## Crystals of space group C2/m: calculated volume per atom, density and minimum direct gap

We calculated the volume per atom, density and minimum direct gap of 9 crystals of space group C2/m with TPSS in VASP 6.6.1. The results are collected in the table below. The mean atomic mass follows from the chemical formula alone, so it is not a calculated result.

```
crystal     mean atomic mass (u)  volume per atom (Å³)  density (g/cm³)  minimum direct gap (eV)
Ga2Si2O7                      28                10.551              4.4                     3.76
In2Si2O7                      36                12.271              4.9                     2.94
Mg2GeSn2O8                    37                12.726              4.9                     1.89
Ga2O3                         37                10.748              5.8                     2.28
Si2Ge                         43                21.274              3.4                     1.11
Zn2GeSn2O8                    44                12.735              5.7                     1.32
Cd2GeSn2O8                    51                14.086              6.0                     0.83
Pb6SeS5                      124                27.089              7.6                     0.43
InAu7O4                      130                18.630             11.6                     0.67
```

The minimum direct gap and the mean atomic mass tend to move in opposite directions: a larger minimum direct gap usually goes with a lower mean atomic mass. The tendency does not hold for Zn2GeSn2O8 and Si2Ge. For Zn2GeSn2O8, the minimum direct gap is 1.32 eV and the mean atomic mass is 44 u. For Si2Ge, they are 1.11 eV and 43 u. So Zn2GeSn2O8 has the larger minimum direct gap but the higher mean atomic mass. Averaged over the 3 crystals that contain silicon, the minimum direct gap is 2.60 eV. Averaged over the rest, it is 1.24 eV. Among these crystals, the minimum direct gap ranges from 0.43 eV for Pb6SeS5 to 3.76 eV for Ga2Si2O7.